**Band gap, mean nearest-neighbour distance and density of crystals that contain strontium**

Take 10 crystals that contain strontium. Their band gap, mean nearest-neighbour distance and density were worked out with PBE+D3(BJ) in VASP, and that is what the table shows. The mean atomic mass is just the formula worked out, not something the calculations produce.

```
crystal             band gap (eV)  mean nearest-neighbour distance (Å)  density (g/cm³)  mean atomic mass (u)
SrO10 (P4/mcc)               0.00                                1.392            2.899                 22.51
SrAgAs (P6_3/mmc)            0.00                                2.846            6.191                 90.14
SrGe2 (CdI2 type)            0.00                                2.773            5.136                 77.63
SrGeAs2 (P3m1)               0.00                                2.543            4.132                 77.52
SrPbAsBr (Pmm2)              0.31                                2.875            4.418                112.41
SrBiS2F (P4/nmm)             0.86                                2.566            5.586                 75.94
K4SrSe2F2 (P4/mmm)           1.22                                2.765            2.258                 48.88
K2SrH2Br2 (P4/mmm)           2.93                                2.822            2.476                 46.81
SrI2 (fluorite)              3.08                                3.439            4.529                113.81
SrHBr (P4/nmm)               3.69                                2.726            4.399                 56.18
```

The mean nearest-neighbour distance and the mean atomic mass go the same way on the whole, in that the larger the one, the higher the other, as a rule rather than without fail. An exception is K2SrH2Br2: its mean nearest-neighbour distance is larger than that of SrGeAs2 (2.822 Å against 2.543 Å), yet its mean atomic mass is lower (46.81 u against 77.52 u).